Elastic constant C13, volume per atom and formation energy across a set of crystals of space group R3

Calculated with MACE-MPA-0+D3(BJ) in MACE, the elastic constant C13, volume per atom and formation energy of 12 crystals of space group R3 are collected in the table below.

| crystal | C13 (GPa) | volume per atom (Å³) | formation energy (eV/atom) |
|---|---|---|---|
| Mg2GeSnO6 | 112.8 | 10.474 | -2.320 |
| ScGaIn2O6 | 109.7 | 11.862 | -2.325 |
| Sc2GaInO6 | 108.6 | 11.541 | -2.821 |
| YGaIn2O6 | 97.4 | 12.502 | -2.328 |
| MgZnSn2O6 | 95.8 | 11.548 | -2.053 |
| LaLuSc2O6 | 84.0 | 12.999 | -3.777 |
| LaGaIn2O6 | 82.4 | 12.824 | -2.306 |
| Mg3ZnSi2Sn2O12 | 75.5 | 10.189 | -2.470 |
| KLiNb2O6 | 34.7 | 12.665 | -2.608 |
| CsCdP3O6 | 24.0 | 17.578 | -1.864 |
| ZrCdAu6S6 | 20.9 | 23.217 | -0.258 |
| TiNiCl6 | 2.2 | 22.890 | -1.371 |

Crystals with a higher elastic constant C13 mostly have a smaller volume per atom. Compare ScGaIn2O6 and Mg3ZnSi2Sn2O12. Although the elastic constant C13 of ScGaIn2O6 is higher (109.7 GPa against 75.5 GPa), its volume per atom (11.862 Å³) is larger than the 10.189 Å³ of Mg3ZnSi2Sn2O12.

Some of these crystals exist only on paper, and calculations like these do not tell whether all of them can be made.